**Band gaps for a set of crystals that contain sulfur**

Calculations with vdW-DF in SIESTA were carried out for 13 crystals that contain sulfur, and the resulting band gaps are tabulated below. All structures used here had been relaxed beforehand, with r2SCAN+D3(BJ). No calculation is needed for the mean atomic mass, which is determined by the formula of each crystal.

| crystal | structure | mean atomic mass (u) | band gap (eV) |
|---|---|---|---|
| WMo3Se4S4 | R3m | 76.32 | 0.891 |
| VMo3S8 | Imm2 | 49.61 | 0.000 |
| NbWSe3S | P3m1 | 90.95 | 0.000 |
| TaMoSeS3 | P3m1 | 75.34 | 0.000 |
| TaWSeS3 | P3m1 | 89.99 | 0.000 |
| TaNbSeS3 | P3m1 | 74.83 | 0.000 |
| Mo2SeS3 | Cm | 61.18 | 0.866 |
| SrBiS2F | P4/nmm | 75.94 | 0.844 |
| Hf2TiSe3S3 | Cm | 81.99 | 0.288 |
| GaS | R-3m | 50.89 | 1.776 |
| NbW3Se6S2 | P3m1 | 98.53 | 0.000 |
| W2SeS3 | P2_1/m | 90.47 | 1.009 |
| MoSeS | R3m | 68.99 | 0.879 |

For the crystals listed here, the band gap cannot be predicted from the mean atomic mass in any clear way. A mean band gap of 0.000 eV is obtained for the 3 crystals that contain niobium, and one of 0.655 eV for the rest.